## Crystals that contain silicon, with calculated density, formation energy and maximum zone-centre phonon frequency without LO shift

The table lists density, formation energy and maximum zone-centre phonon frequency without LO shift for 15 crystals that contain silicon. All values were calculated with PET-OMAD-S in UPET 0.3.1.

\begin{tabular}{lrrrr}
\hline
crystal & structure & density (g/cm³) & formation energy (eV/atom) & max. phonon at Γ, no LO shift (cm⁻¹) \\
\hline
Pt2Si3 & P-3m1 & 10.0 & -0.38 & 332.47 \\
Si3Sn2Pb3 & P3m1 & 6.8 & 0.22 & 474.20 \\
Ti3Mo3Si4 & Amm2 & 6.3 & -0.69 & 475.63 \\
HfTiSi4 & Amm2 & 6.3 & -0.66 & 445.91 \\
Zr2SiGe3N8 & Cm & 5.8 & -0.63 & 881.73 \\
Zr2ZnCuSi4 & P-4m2 & 5.7 & -0.60 & 371.97 \\
TiSiSe & P4/nmm & 5.5 & -0.97 & 404.63 \\
AlAgSi & P4/nmm & 5.4 & 0.15 & 373.14 \\
Si4Ge5Pb & I-4m2 & 4.9 & 0.10 & 386.24 \\
ZrTi7Si8 & Pmmm & 4.6 & -0.61 & 382.20 \\
Si5Ge5Sn2 & Cm & 4.4 & 0.08 & 440.00 \\
Zr2Si4Ge3C3 & P3m1 & 4.4 & 0.07 & 711.61 \\
Si4SnC5 & P3m1 & 4.2 & 0.04 & 898.48 \\
Si4SnC5 & R3m & 4.2 & 0.05 & 899.65 \\
Ca2Si & antifluorite & 2.0 & -0.47 & 221.58 \\
\hline
\end{tabular}

There is no clear link between density and maximum zone-centre phonon frequency without LO shift here. Split the table by whether the crystals contain carbon. The 3 that do have a mean maximum zone-centre phonon frequency without LO shift of 836.58 cm⁻¹. The others average 432.48 cm⁻¹.